**Volume per atom and density for a set of crystals that contain sulfur**

Below are the volume per atom and density of 15 crystals that contain sulfur. The values come from rev-vdW-DF2 calculations done in VASP, not from measurement.

```
crystal           volume per atom (Å³)  density (g/cm³)
ZnGa2S4 (R3m)                    20.19             3.91
Au2WS4 (P222)                    23.47             7.13
RuS4 (C2/c)                      21.46             3.55
SiSn2S4 (P2_1/c)                 24.13             3.87
NbS3 (P-1)                       19.00             4.13
Hf2VTe2S4 (C2/m)                 24.34             6.00
MnGeSeS (Pmn2_1)                 19.83             5.00
NbSbS4 (P-6m2)                   20.99             4.52
Sb3S3O2 (I4/mmm)                 19.12             5.36
PtSeS (R-3m)                     20.20             8.39
CrS2 (Fd-3m)                     17.25             3.73
W4Se5S3 (Cm)                     19.66             8.63
Cr2SCl2O (Pmm2)                  18.14             3.40
W2SeS3 (Cm)                      18.63             8.07
RuS2 (Pa-3)                      14.88             6.15
```

Of all entries, Hf2VTe2S4 has the largest volume per atom (24.34 Å³), while RuS2 has the smallest (14.88 Å³). No clear tendency links the volume per atom to the density in this table. To get the density, divide the mean atomic mass in u by the volume per atom in Å³, then multiply by 1.6605 to convert to g/cm³. Although the volume per atom of MnGeSeS (19.83 Å³) is close to that of W4Se5S3 (19.66 Å³), their density differs clearly, 5.00 g/cm³ for MnGeSeS and 8.63 g/cm³ for W4Se5S3.